# Electron mean free path at 300 K and Drude plasma energy of crystals that contain magnesium

Listed below are the electron mean free path at 300 K and Drude plasma energy of 16 crystals that contain magnesium. All values were calculated with PBEsol using the unnamed code.

<table>
<tr><th>crystal</th><th>electron mean free path at 300 K (nm)</th><th>Drude plasma energy (eV)</th></tr>
<tr><td>Y3Mg2Sn (P-3m1)</td><td>5.6</td><td>2.489</td></tr>
<tr><td>Y3Mg2In (P-3m1)</td><td>3.8</td><td>2.589</td></tr>
<tr><td>Ba3MgO (Pm-3m)</td><td>3.0</td><td>3.365</td></tr>
<tr><td>Y3MgO (Pm-3m)</td><td>6.6</td><td>3.409</td></tr>
<tr><td>MgPd3 (I4/mmm)</td><td>17.2</td><td>3.657</td></tr>
<tr><td>LaMg (CsCl type)</td><td>3.8</td><td>3.831</td></tr>
<tr><td>SrMg2InSn (I4mm)</td><td>17.0</td><td>4.067</td></tr>
<tr><td>La3MgO (Pm-3m)</td><td>6.1</td><td>4.632</td></tr>
<tr><td>MgZnSn (half-Heusler)</td><td>16.1</td><td>4.877</td></tr>
<tr><td>Mg2Ni3P (R-3m)</td><td>7.5</td><td>4.945</td></tr>
<tr><td>CaMg3 (Fm-3m)</td><td>11.2</td><td>5.014</td></tr>
<tr><td>Mg2InN (R-3m)</td><td>6.3</td><td>5.031</td></tr>
<tr><td>MgAuSn (P6_3mc)</td><td>10.3</td><td>6.015</td></tr>
<tr><td>Mg2Cd (antifluorite)</td><td>17.0</td><td>7.168</td></tr>
<tr><td>Mg2Zn (antifluorite)</td><td>18.6</td><td>7.388</td></tr>
<tr><td>MgCu2 (cubic Laves)</td><td>19.3</td><td>7.500</td></tr>
</table>

Among the crystals listed, the electron mean free path at 300 K is longest for MgCu2 at 19.3 nm and shortest for Ba3MgO at 3.0 nm. Crystals with a longer electron mean free path at 300 K tend to have a higher Drude plasma energy as well. This does not hold for MgPd3 and Mg2InN. The electron mean free path at 300 K of MgPd3 is longer, 17.2 nm against 6.3 nm, while its Drude plasma energy is lower, 3.657 eV against 5.031 eV. The tendency is likewise not followed by SrMg2InSn when compared with MgAuSn. With 17.0 nm against 10.3 nm, the electron mean free path at 300 K of SrMg2InSn is longer, while its Drude plasma energy of 4.067 eV is lower than the Drude plasma energy of 6.015 eV found for MgAuSn. Despite almost equal values of electron mean free path at 300 K, 17.2 nm for MgPd3 and 17.0 nm for Mg2Cd, the Drude plasma energy is 3.657 eV for the one and 7.168 eV for the other. The 3 crystals that contain oxygen have a mean electron mean free path at 300 K of 5.2 nm, the others one of 11.8 nm.